**Change in volume per atom, density of states near the Fermi level and distance to the site's neighbours in a set of point defects in crystals that contain aluminium**

Here we look at 15 point defects in crystals that contain aluminium. Their change in volume per atom, density of states near the Fermi level and distance to the site's neighbours were calculated with PBEsol, using the unnamed plane-wave code, and are given in the table.

| crystal | crystal structure | defect | change in volume (%) | DOS within 0.4 eV of the Fermi level (states/eV per atom) | mean distance to neighbours (Å) |
|---|---|---|---|---|---|
| Mn2Al | I4/mmm | Mg-doped, cell of 27 atoms | 2.57 | 0.86 | 2.50 |
| AlRu | CsCl type | 6.25% As | 1.00 | 0.63 | 2.71 |
| TiAl4Mo | Amm2 | Zn-doped, cell of 36 atoms | −0.28 | 0.60 | 2.79 |
| V2AlC | P6_3/mmc | B-doped, cell of 32 atoms | 0.57 | 0.53 | 2.04 |
| ScAl | CsCl type | Zr-doped, cell of 32 atoms | 0.00 | 0.52 | 2.91 |
| Ti2AlN | P6_3/mmc | 25% Si | −1.68 | 0.44 | 2.80 |
| Al2WMo5 | P-4m2 | Ti-doped, cell of 32 atoms | 0.09 | 0.42 | 2.86 |
| Al2NiRu | Heusler | Ga-doped, cell of 32 atoms | 0.12 | 0.37 | 2.53 |
| Al4Ag3 | I4/mmm | Au-doped, cell of 35 atoms | 0.04 | 0.30 | 2.89 |
| Al4Ni3 | C2/m | 8.33% Pd | 1.46 | 0.26 | 2.68 |
| AlCuPt2 | P4/mmm | Zn-doped, cell of 32 atoms | −0.02 | 0.24 | 2.70 |
| Al6NiPt3 | P3m1 | 4.17% Hg | 1.11 | 0.23 | 2.66 |
| Al5Mo | P6_322 | Mn-doped, cell of 36 atoms | −1.10 | 0.22 | 2.74 |
| LiAlSi | P4/nmm | 25% Cd | 2.04 | 0.21 | 2.86 |
| TaAl3 | I4/mmm | Nb-doped, cell of 36 atoms | 0.05 | 0.18 | 2.81 |

Mg-doped Mn2Al comes out with the highest density of states near the Fermi level in the table, 0.86 states/eV per atom, while Nb-doped TaAl3 has the lowest, 0.18 states/eV per atom. For these crystals, the distance to the site's neighbours does not follow the density of states near the Fermi level in any obvious way.